**Defect formation energy, outward shift of the neighbours and maximum shift of a host atom of point defects in crystals that contain cadmium**

The table below lists the defect formation energy, outward shift of the neighbours and maximum shift of a host atom of 7 point defects in crystals that contain cadmium, all calculated with PET-MAD-S 1.6+D3(BJ) in UPET 0.3.1.

```
crystal,crystal structure,defect,defect formation energy (eV),mean outward shift of neighbours (Å),max. shift of a host atom (Å)
CdS,R3m,"S vacancy, −0.75% biaxial strain in the (111) plane, cell of 31 atoms",1.3,-0.33,0.6
ZnCdSeS,P3m1,"Se vacancy, cell of 35 atoms",3.9,-0.24,1.2
CdHgSeS,P3m1,"Se-on-Hg antisite, cell of 36 atoms",1.9,0.09,0.1
Cd4Hg2Se5S,Cm,"Cd vacancy (site 1 of 4), cell of 35 atoms",3.1,-0.28,0.3
ZnCd2HgTe4,P3m1,"Cd-on-Zn antisite, cell of 32 atoms",-0.1,0.12,0.1
Zn5CdTe6,Cm,"Te vacancy (site 5 of 6), cell of 23 atoms",3.2,-0.16,1.0
ZnCd2HgS4,P3m1,"Zn vacancy, cell of 31 atoms",4.1,-0.03,0.2
```

There is a rough inverse trend. A larger maximum shift of a host atom usually comes with a smaller outward shift of the neighbours. This does not hold for the Se vacancy in ZnCdSeS and the S vacancy in CdS, though: the maximum shift of a host atom of the Se vacancy in ZnCdSeS is larger (1.2 Å compared with 0.6 Å), yet its outward shift of the neighbours is larger than that of the S vacancy in CdS (-0.24 Å compared with -0.33 Å). A further exception: the Te vacancy in Zn5CdTe6 has a larger maximum shift of a host atom than the Cd vacancy in Cd4Hg2Se5S (1.0 Å and 0.3 Å), and still its outward shift of the neighbours of -0.16 Å is larger than the -0.28 Å of the Cd vacancy in Cd4Hg2Se5S. Mean outward shift of the neighbours: -0.03 Å for the 4 crystals that contain mercury, -0.24 Å for all others. The outward shift of the neighbours runs from -0.33 Å for the S vacancy in CdS up to 0.12 Å for the Cd-on-Zn antisite in ZnCd2HgTe4.